The table lists 13 films with (010) faces with their density of states near the Fermi level and maximum atomic spin moment, calculated with r2SCAN in the unnamed code. Before these calculations, the crystal structures had been relaxed with PBEsol.

\begin{tabular}{lrrrr}
\hline
crystal & crystal structure & film & DOS within 0.2 eV of the Fermi level (states/eV per atom) & max. spin moment of an atom (μB) \\
\hline
GdY5(010) & Amm2 & 3.6 Å & 1.2 & 7.7 \\
Y2Mn2AlSb(010) & Amm2 & 7.9 Å & 0.7 & 3.7 \\
Fe2Ni(010) & Immm & 8.4 Å & 0.8 & 3.1 \\
Fe3Co5Ni5Ru2(010) & – & 9 Å, Ru at the surface & 1.1 & 2.9 \\
FeNiB(010) & Ima2 & 10.0 Å & 0.5 & 2.8 \\
AlFeCo(010) & – & 8 Å, Al at the surface & 0.5 & 2.7 \\
Fe2Ni3PdB3(010) & – & 8 Å, Pd at the surface & 0.5 & 2.3 \\
FeNi3B4(010) & Amm2 & 7.1 Å & 0.3 & 2.1 \\
TaCrN2(010) & Cm & 6.2 Å & 0.5 & 2.1 \\
Ti3CrCN3(010) & Cm & 7.5 Å & 0.4 & 2.0 \\
CrW2MoN4(010) & Cm & 7.1 Å & 0.4 & 1.9 \\
ZrVSe4(010) & Pc & 19.0 Å & 0.3 & 1.7 \\
Co3B(010) & Pnma & 9.8 Å & 0.7 & 1.6 \\
\hline
\end{tabular}

The largest maximum atomic spin moment belongs to GdY5(010), at 7.7 μB. The smallest belongs to Co3B(010), at 1.6 μB. The maximum atomic spin moment and the density of states near the Fermi level tend to rise together: a larger maximum atomic spin moment usually means a higher density of states near the Fermi level. FeNi3B4(010) and Co3B(010) go against this tendency: FeNi3B4(010) has the larger maximum atomic spin moment (2.1 μB against 1.6 μB), yet its density of states near the Fermi level, 0.3 states/eV per atom, is lower than that of Co3B(010), 0.7 states/eV per atom.